For 18 crystals of space group Amm2 that contain nickel, I calculated the volume per atom and density with SevenNet-l3i5 in SevenNet, and the results are in the table below. Unlike the other columns, the mean atomic mass is simply worked out from the formula.

```
crystal       volume per atom (Å³)  density (g/cm³)  mean atomic mass (u)
Rb3KNiHgO4                  24.037              4.3                 61.88
TiNiSi4                     13.373              4.5                 36.48
TiAlNi                      13.974              5.3                 44.51
BaSrNi2O4                   15.126              5.6                 50.79
Al3CoNiCu                   12.282              5.9                 43.69
Fe2CoNi3B6                   8.089              7.0                 34.30
LaDyNi2C4                   13.062              7.4                 58.35
Fe7NiB4                      8.993              7.6                 41.07
AlFe3Ni3Sb                  12.567              8.1                 61.54
Zn3GaNi3Sb                  14.095              8.3                 70.46
MnNi                        10.833              8.7                 56.82
Mn2Fe2Ni11Pd                11.438              8.8                 60.85
Ni2Pd3PtSi3                 13.416              9.8                 79.55
NiPd5Ge3                    14.963             10.0                 89.85
Ni4Pt2Si3                   12.889             10.2                 78.80
MnFeNi9Pt                   11.349             10.2                 69.51
Ni3Pt2RuSi3                 12.614             11.0                 83.51
NiWSi                       12.544             11.9                 90.21
```

Where the mean atomic mass is higher, the density tends to be higher too. Rb3KNiHgO4 and Fe7NiB4 go the other way. The mean atomic mass is 61.88 u for Rb3KNiHgO4 and 41.07 u for Fe7NiB4, so higher for Rb3KNiHgO4, but the density of Rb3KNiHgO4 is lower, 4.3 g/cm³ against 7.6 g/cm³. Volume per atom explains it: 24.037 Å³ for Rb3KNiHgO4 against 8.993 Å³ for Fe7NiB4. Dividing the heavier mean mass of Rb3KNiHgO4 by that larger volume still leaves it with the lower density. The highest density belongs to NiWSi (11.9 g/cm³), while Rb3KNiHgO4 has the lowest (4.3 g/cm³). The 4 crystals that contain platinum have a mean density of 10.3 g/cm³, and the others one of 7.4 g/cm³.